Here we look at 15 films that contain arsenic. Their ionisation energy, electron affinity and band gap were calculated with WC, using GPAW, and are collected in the table. The atomic positions and cell shapes come from an earlier relaxation with PBE.

```
crystal	crystal structure	film	ionisation energy (eV)	electron affinity (eV)	band gap (eV)
InBBiAs(11-20)	R3m	4.1 Å	4.68	3.852	0.8
GaInSbAs(11-20)	R3m	6.6 Å	4.74	4.510	0.2
AlGa2Sb2As(100)	Imm2	4.3 Å	4.83	3.964	0.9
GaAs(110)	zinc blende	16.3 Å	4.84	4.134	0.7
InAs(110)	zinc blende	10.9 Å	4.87	4.337	0.5
Ga2SbAs(11-20)	R3m	4.2 Å	4.96	3.696	1.3
GaInAsN(11-20)	R3m	5.7 Å	4.98	4.718	0.3
Ga3InAs4(010)	Cm	10.4 Å	5.06	4.159	0.9
Ga2AsP(11-20)	R3m	8.0 Å	5.19	4.059	1.1
Al2InSb2As(11-20)	P3m1	4.4 Å	5.22	3.754	1.5
Al6As5P(10-10)	P31m	18.1 Å	5.24	3.772	1.5
Ga4InAs5(100)	Imm2	4.1 Å	5.26	3.759	1.5
Al3SbAs2(11-20)	P3m1	4.2 Å	5.36	3.568	1.8
In2AsP(11-20)	P3m1	4.3 Å	5.39	3.461	1.9
Ga5AsP4(010)	Cm	3.9 Å	5.57	3.746	1.8
```

Of the crystals in the table, In2AsP(11-20) has the largest band gap, 1.9 eV, and GaInSbAs(11-20) the smallest, 0.2 eV. Crystals with a larger electron affinity mostly have a smaller band gap. Not every pair follows this. Although Ga2AsP(11-20) has a larger electron affinity than InBBiAs(11-20) (4.059 eV against 3.852 eV), its band gap is larger (1.1 eV against 0.8 eV). We see the same departure from the trend for Al2InSb2As(11-20) and Ga2SbAs(11-20). Although Al2InSb2As(11-20) has a larger electron affinity than Ga2SbAs(11-20) (3.754 eV versus 3.696 eV), its band gap (1.5 eV) is larger than that of Ga2SbAs(11-20) (1.3 eV). A mean band gap of 1.6 eV is found for the 4 crystals that contain phosphorus, and one of 0.9 eV for the rest.